The table lists the density, elastic constant C11 and Debye temperature of 10 crystals that contain indium, which we calculate with MACE-MPA-0 in MACE.

```
crystal	structure	density (g/cm³)	C11 (GPa)	elastic Debye temperature (K)
Sc2AlInS6	R3	3.419	127	374
Al3InSbAs3	R3m	4.289	99	269
In6P5N	P31m	4.893	112	275
In2AsP	P3m1	4.960	93	246
GaIn2As2P	I-4m2	4.976	101	254
Sc3InN4	Pm-3m	5.370	362	741
Sc5In2N7	R-3m	5.492	381	660
In2CuBiSe2	I-4m2	6.157	67	167
In2CuO4	spinel	6.420	151	358
LuInN2	P4/mmm	10.122	378	491
```

Crystals with a higher elastic constant C11 mostly have a higher Debye temperature as well. An exception is GaIn2As2P, whose elastic constant C11 of 101 GPa is higher than that of Al3InSbAs3 (99 GPa), while its Debye temperature, 254 K, is lower than that of Al3InSbAs3, 269 K.